### Crystals of space group P6/mmm and their calculated band gaps

The table below lists the band gaps of 6 crystals of space group P6/mmm, as calculated with PBE+D3(BJ) in CP2K 2026.2. All structures entered the calculations in the form obtained from an earlier relaxation with PBE. The mean atomic mass requires no calculation of the kind described above, since it is fixed by the formula.

```
crystal     band gap (eV)  mean atomic mass (u)
MgB2                0.000                  15.3
Cs2Zn3TeN2          0.408                  77.2
Cs2Zn3N2O           0.000                  63.2
Cs2Zn3SN2           0.262                  65.3
Cs2Zn3SeN2          0.312                  71.1
BaSi2               0.000                  64.5
```

Consider the series Cs2Zn3SN2 0.262 eV, Cs2Zn3SeN2 0.312 eV, Cs2Zn3TeN2 0.408 eV. Only one element is exchanged, moving down a group, and the band gap increases with every step. A general tendency may be observed here: the larger the band gap, the higher, as a rule, the mean atomic mass.